We use the unnamed code to calculate, with PBEsol, the change in volume per atom and maximum atomic spin moment of 19 point defects in crystals that contain cobalt. The table collects the results.

| crystal | crystal structure | defect | change in volume (%) | max. spin moment of an atom (μB) |
|---|---|---|---|---|
| TaCo2 | cubic Laves | W-doped, cell of 24 atoms | -0.575 | 0.32 |
| CoPtO2 | R-3m | Ni-doped, cell of 28 atoms | 0.572 | 0.86 |
| La2MgCoO6 | R-3 | Ir-doped, cell of 40 atoms | 1.987 | 0.87 |
| TiTaCo8Cu2 | R3m | 4.17% Au | 2.087 | 1.03 |
| TaAlCo2 | Heusler | Ir-doped, cell of 32 atoms | 1.240 | 1.04 |
| In2CoAu2 | P3m1 | Ga-doped, cell of 30 atoms | -0.081 | 1.05 |
| Co3Rh | Cu3Au type | Nb-doped, cell of 32 atoms | 0.245 | 1.63 |
| Co3Ir | Cmmm | 8.33% Zn | 1.478 | 1.76 |
| Co5Ir5Ru2 | P3m1 | 25% Pt | 0.823 | 1.85 |
| Ti2Al3Co3 | R3m | 8.33% Cd | 1.218 | 1.89 |
| CoRh | WC type | 12.5% Ni, +2% biaxial strain in the (0001) plane | 0.004 | 1.97 |
| Co9Cu5 | P3m1 | 11.1% Fe | 0.408 | 2.25 |
| Co5Cu | Pmn2_1 | 5% Fe | 0.318 | 2.48 |
| FeCo | CsCl type | 6.25% Sc | 1.610 | 2.72 |
| AlInFe2Co4 | R-3m | 25% Cr | 0.082 | 2.74 |
| FeCoPt2 | Cmmm | 25% Ni | -0.143 | 2.99 |
| CoCuAg | P3m1 | 25% Mn | 1.565 | 3.35 |
| Li4Co3OF8 | Cm | Fe-doped, cell of 48 atoms | 0.355 | 3.47 |
| LaTbCo4 | F-43m | Y-doped, cell of 24 atoms | 0.526 | 5.84 |

The change in volume per atom does not follow the maximum atomic spin moment in any clear way across these crystals. TiTaCo8Cu2 with 4.17% Au has the largest change in volume per atom in the table, 2.087 %, and W-doped TaCo2 has the smallest change in volume per atom, -0.575 %. For TiTaCo8Cu2 with 4.17% Au and Ga-doped In2CoAu2, the maximum atomic spin moment is almost equal at 1.03 μB and 1.05 μB, whereas the change in volume per atom comes to 2.087 % and -0.081 %.